### Screening films with (001) faces by ionisation energy, minimum direct gap, mean nearest-neighbour distance and surface energy

The ionisation energy, minimum direct gap, mean nearest-neighbour distance and surface energy shown below for 16 films with (001) faces were calculated with PBE, with every run done in VASP.

| crystal | crystal structure | film | ionisation energy (eV) | minimum direct gap (eV) | mean nearest-neighbour distance (Å) | surface energy (J/m²) |
|---|---|---|---|---|---|---|
| Sc2AlN3(001) | Immm | 18.5 Å | 3.4 | 0.7 | 2.11 | 2.55 |
| Mg4ZnO5(001) | Immm | 22.6 Å | 4.6 | 1.8 | 2.09 | 2.14 |
| AlGaO3(001) | C2/m | 16.8 Å | 7.0 | 1.6 | 1.85 | 1.94 |
| HfO2(001) | rutile | 6.4 Å | 6.4 | 4.2 | 1.95 | 1.52 |
| SnO2(001) | Pa-3 | 7.8 Å | 7.2 | 0.7 | 2.04 | 1.40 |
| AlN(001) | rock salt | 8.1 Å | 4.8 | 3.3 | 2.02 | 1.33 |
| ZrO2(001) | I4_1/amd | 10.8 Å | 5.9 | 3.3 | 2.08 | 1.09 |
| CdSnO3(001) | Pnma | 11.1 Å | 6.6 | 0.7 | 2.12 | 1.02 |
| GeO2(001) | Pa-3 | 4.8 Å | 7.5 | 1.2 | 1.85 | 0.97 |
| MgO(001) | rock salt | 10.6 Å | 5.2 | 3.6 | 2.12 | 0.90 |
| NaLuO2(001) | I4_1/amd | 7.5 Å | 4.4 | 2.9 | 2.20 | 0.81 |
| TiS2(001) | Fd-3m | 9.8 Å | 5.9 | 0.2 | 2.34 | 0.35 |
| SnSe2(001) | Fd-3m | 11.1 Å | 5.7 | 0.3 | 2.69 | 0.21 |
| KF(001) | rock salt | 8.1 Å | 6.0 | 5.1 | 2.69 | 0.18 |
| PbS(001) | rock salt | 11.8 Å | 4.5 | 1.3 | 2.75 | 0.15 |
| RbF(001) | rock salt | 8.6 Å | 5.7 | 4.8 | 2.84 | 0.15 |

Where the surface energy is higher, the mean nearest-neighbour distance is usually smaller. Compare Sc2AlN3(001) and GeO2(001). The surface energy of Sc2AlN3(001) (2.55 J/m²) is higher than that of GeO2(001) (0.97 J/m²), but the mean nearest-neighbour distance of Sc2AlN3(001) (2.11 Å) is larger than that of GeO2(001) (1.85 Å).